Crystals that contain nickel, with volume per atom and density

Given below are volume per atom and density of 10 crystals that contain nickel, as calculated with rev-vdW-DF2 using VASP. Mean atomic masses are taken from the formulas, not from the calculations.

| crystal | structure | volume per atom (Å³) | density (g/cm³) | mean atomic mass (u) |
|---|---|---|---|---|
| NiRuSn8 | I-4c2 | 23.06 | 7.99 | 110.94 |
| NiPtS2 | R3m | 16.25 | 8.12 | 79.47 |
| NiRhAs2Se6 | C2 | 21.83 | 5.97 | 78.53 |
| FeNi2 | I4/mmm | 10.87 | 8.82 | 57.74 |
| Al3NiCuRu | P4mm | 12.88 | 6.54 | 50.71 |
| Ni2Si | P6_3/mmc | 10.88 | 7.40 | 48.49 |
| Ga2NiS4 | C2/m | 19.45 | 3.98 | 46.63 |
| Ni3CuO4 | I4/mmm | 9.16 | 6.88 | 37.95 |
| MnNiP2S6 | C2 | 18.98 | 3.22 | 36.79 |
| NiSO | R3m | 13.24 | 4.46 | 35.58 |

- The highest density is found for FeNi2 (8.82 g/cm³), the lowest for MnNiP2S6 (3.22 g/cm³).
- A higher mean atomic mass mostly goes with a higher density here.
- The trend is not followed by NiRhAs2Se6 and Ni2Si. The mean atomic mass of NiRhAs2Se6 is higher (78.53 u, against 48.49 u for Ni2Si), while the density of NiRhAs2Se6, at 5.97 g/cm³, is lower than the 7.40 g/cm³ of Ni2Si.
- Volume per atom: 21.83 Å³ for NiRhAs2Se6, 10.88 Å³ for Ni2Si. This accounts for the lower density of NiRhAs2Se6, even though its atoms are heavier, because density is mean atomic mass divided by volume per atom.
- One more exception concerns NiRuSn8 and FeNi2. The mean atomic mass is higher for NiRuSn8 (110.94 u) than for FeNi2 (57.74 u), while the density of NiRuSn8 (7.99 g/cm³) is lower than that of FeNi2 (8.82 g/cm³).
- Although the atoms of NiRuSn8 are heavier than those of FeNi2, NiRuSn8 is the less dense. The reason is the volume per atom: 23.06 Å³ against 10.87 Å³. Density being mass over volume per atom, the larger volume outweighs the heavier atoms.
- Averaged over the 4 crystals that contain sulfur, the density is 4.95 g/cm³. Over the remaining crystals it is 7.27 g/cm³.